**Density, mean nearest-neighbour distance and formation energy across a set of crystals of space group P4/mmm that contain nitrogen**

For 7 crystals of space group P4/mmm that contain nitrogen, we calculated the density, mean nearest-neighbour distance and formation energy with SevenNet-l3i5, running SevenNet. Here is what came out.

```
crystal,density (g/cm³),mean nearest-neighbour distance (Å),formation energy (eV/atom)
TiNbN2,6.76,2.174,-1.34
TiWN2,10.81,2.135,-0.83
VWN2,11.31,2.127,-0.45
Cr6IrRuN2,9.43,2.056,-0.33
Mn6PdRuN2,7.98,2.094,-0.21
Cr2FeRuN,8.34,2.051,-0.15
MnFe3N,7.52,2.014,-0.09
```

As a rough rule here, the larger the mean nearest-neighbour distance, the lower the formation energy. Compare Mn6PdRuN2 with Cr6IrRuN2. The mean nearest-neighbour distance is larger for Mn6PdRuN2 (2.094 Å against 2.056 Å), but the formation energy of Mn6PdRuN2 is higher (-0.21 eV/atom against -0.33 eV/atom).